## Computed band gap and lattice parameter a in crystals of space group P2 that contain oxygen

Below are 16 crystals of space group P2 that contain oxygen. Their band gap and lattice parameter a come from PBEsol calculations run in VASP 6.6.1.

```
crystal     band gap (eV)  a (Å)
ZrSiGeO6             4.57   5.33
TiSiGeO6             4.25   5.29
ZrHf2GeO8            3.82   5.51
LuYTaNbO8            3.54   5.07
CaZnW2O8             3.19   4.91
MgCdW2O8             3.11   4.85
MgZnW2O8             3.08   4.68
Zr2HfTiO8            2.98   5.56
ZrTi3O8              2.76   4.66
MgHgW2O8             2.37   4.91
V2GaInO8             1.59   4.59
AuMo2SbO8            0.71   5.05
NbSiO4               0.00   5.54
ZrHfNb2O8            0.00   4.80
ZrHfTiMoO8           0.00   5.56
HfTiNbMoO8           0.00   5.55
```

Sorted by lattice parameter a, the crystals show no clear pattern in their band gaps. For LuYTaNbO8 the lattice parameter a is 5.07 Å and the band gap 3.54 eV. For AuMo2SbO8 the lattice parameter a is about the same, 5.05 Å, but the band gap is 0.71 eV.